We calculated the densities of states near the Fermi level of 13 crystals that contain germanium with BLYP, using SIESTA. The results are shown in the table below. These calculations did not relax the structures themselves. The structures had already been relaxed with PBE. The column with the mean atomic mass is different from the others, because it depends only on the formula and not on any calculation.

| crystal | structure | DOS within 0.2 eV of the Fermi level (states/eV per atom) | mean atomic mass (u) |
|---|---|---|---|
| WMoSi2Ge2 | C2/m | 0.18 | 80.2 |
| NiPdGe | P3m1 | 0.53 | 79.2 |
| Ti5NiGeSn | Amm2 | 1.07 | 61.2 |
| CoNiGe | P3m1 | 0.78 | 63.4 |
| NiPtGe | P3m1 | 0.47 | 108.8 |
| HfNiGe5 | P4/mmm | 0.57 | 85.8 |
| Li4InGe | P-6m2 | 0.32 | 35.9 |
| Fe5NiGeSn | Amm2 | 0.65 | 66.2 |
| Ni2SiGe | P2_1 | 0.38 | 54.5 |
| Mn5NiGeSn | Amm2 | 0.86 | 65.6 |
| InAg4Ge | P-6m2 | 0.33 | 103.2 |
| InCo4Ge | P-6m2 | 1.75 | 70.5 |
| InNi4Ge | P-6m2 | 0.62 | 70.4 |

Sorting the crystals by mean atomic mass does not bring any order into the density of states near the Fermi level. In this table, the two properties are not clearly related. The density of states near the Fermi level spans a range from 0.18 states/eV per atom for WMoSi2Ge2 up to 1.75 states/eV per atom for InCo4Ge. These are the lowest and highest values in the table.